The entries of the following table give the density and mean nearest-neighbour distance of 16 crystals that contain tungsten, as computed with PET-OMat-S in UPET. The column for the mean atomic mass requires no calculation, as its values are determined by the chemical formula alone.

| crystal | density (g/cm³) | mean atomic mass (u) | mean nearest-neighbour distance (Å) |
|---|---|---|---|
| Na6WSnO8 (P2) | 4.61 | 35.53 | 2.1164 |
| NbWSi4 (F222) | 7.56 | 64.85 | 2.5428 |
| ZrTiW2Si4 (Pmm2) | 8.13 | 77.39 | 2.5938 |
| Ag2WSnO6 (R-3) | 8.17 | 61.43 | 2.0566 |
| VWSb2 (P-3m1) | 9.25 | 119.58 | 2.7586 |
| VW2Si3Ge3 (I4mm) | 9.30 | 80.09 | 2.6109 |
| Nb6W (Fmmm) | 9.80 | 105.90 | 2.8134 |
| Cu8W (I4/mmm) | 10.24 | 76.91 | 2.4944 |
| HfVWC3 (P3m1) | 11.68 | 74.88 | 2.1707 |
| Nb4W3 (R3m) | 12.27 | 131.88 | 2.7665 |
| Nb2W2Mo (I4/mmm) | 12.80 | 129.89 | 2.7688 |
| W2SiN (P4/mmm) | 12.89 | 102.44 | 2.3520 |
| Ti3W5 (R32) | 13.48 | 132.85 | 2.6114 |
| Ta4CrW3N8 (P3m1) | 14.29 | 89.96 | 2.1648 |
| WMo (Amm2) | 14.53 | 139.90 | 2.7450 |
| PtW (P4/nmm) | 19.92 | 189.46 | 2.7393 |

Sorting the crystals by density reveals a general tendency for the mean atomic mass to be higher where the density is higher. The trend does not hold for every pair. For HfVWC3 the density is 11.68 g/cm³, higher than the 9.25 g/cm³ of VWSb2, but the mean atomic mass of HfVWC3 is 74.88 u, which is lower than the 119.58 u found for VWSb2. Density is the mean atomic mass divided by the volume per atom. For VWSb2 the mean atomic mass is higher than for HfVWC3, but the volume per atom is larger still in proportion, 21.46 Å³ against 10.65 Å³. This is why VWSb2 is the less dense crystal. Among all entries, the highest density is found for PtW and the lowest density for Na6WSnO8, with values of 19.92 g/cm³ and 4.61 g/cm³ respectively.